The following 11 crystals that contain magnesium were calculated with r2SCAN in VASP. The table gives their mean nearest-neighbour distance and effective hole mass.

<table>
<tr><th>crystal</th><th>structure</th><th>mean nearest-neighbour distance (Å)</th><th>hole mass (mₑ)</th></tr>
<tr><td>MgCuP</td><td>P4/nmm</td><td>2.4833</td><td>0.197</td></tr>
<tr><td>MgZn2Se3</td><td>Imm2</td><td>2.4709</td><td>0.367</td></tr>
<tr><td>CaMgSe2</td><td>P4/mmm</td><td>2.8662</td><td>0.382</td></tr>
<tr><td>MgCd5S6</td><td>Cm</td><td>2.5040</td><td>0.420</td></tr>
<tr><td>MgZn2HgS4</td><td>Pm</td><td>2.3718</td><td>0.431</td></tr>
<tr><td>MgZnCd2S4</td><td>Cm</td><td>2.4156</td><td>0.478</td></tr>
<tr><td>MgPbSeS</td><td>P3m1</td><td>2.5842</td><td>0.606</td></tr>
<tr><td>MgZnCd2O4</td><td>Cmc2_1</td><td>2.0251</td><td>0.665</td></tr>
<tr><td>MgZn4O5</td><td>P6_3mc</td><td>1.9724</td><td>0.992</td></tr>
<tr><td>MgSc2O4</td><td>R3m</td><td>2.0188</td><td>1.050</td></tr>
<tr><td>Mg4SiSnO8</td><td>P3m1</td><td>1.8566</td><td>3.628</td></tr>
</table>

Of the crystals in the table, CaMgSe2 has the largest mean nearest-neighbour distance, at 2.8662 Å, and Mg4SiSnO8 has the smallest mean nearest-neighbour distance, at 1.8566 Å. The effective hole mass mostly decreases as the mean nearest-neighbour distance increases, with some exceptions. MgPbSeS is an exception to this: its mean nearest-neighbour distance is larger than that of MgZn2Se3 (2.5842 Å against 2.4709 Å), yet its effective hole mass is larger (0.606 mₑ against 0.367 mₑ).